# A look at refractive index at 589 nm and extinction coefficient at 193 nm in crystals of four elements

What follows are the calculated refractive index at 589 nm and extinction coefficient at 193 nm of 7 crystals of four elements. The method was LAK, and the program was VASP.

| crystal | structure | refractive index at 589 nm | extinction coefficient at 193 nm |
|---|---|---|---|
| Li8Al3GaRh4 | P-43m | 1.72 | 1.158 |
| Li4AlGaRh2 | P-4m2 | 1.72 | 1.139 |
| CuSiAsS | R3m | 3.27 | 2.019 |
| CuTeCN | P6_3mc | 2.47 | 1.242 |
| Li8AlGa3Rh4 | P-43m | 1.71 | 1.129 |
| CuCSN | P6_3mc | 2.35 | 0.613 |
| Ga2TeSeS | Cc | 2.77 | 1.795 |

Crystals with a higher extinction coefficient at 193 nm tend to have a higher refractive index at 589 nm as well. Li8Al3GaRh4 and CuCSN break the pattern. The extinction coefficient at 193 nm of Li8Al3GaRh4, 1.158, is higher than the 0.613 of CuCSN. Even so, its refractive index at 589 nm is lower: 1.72 against 2.35. At the top of the extinction coefficient at 193 nm scale sits CuSiAsS, with 2.019. At the bottom sits CuCSN, with 0.613.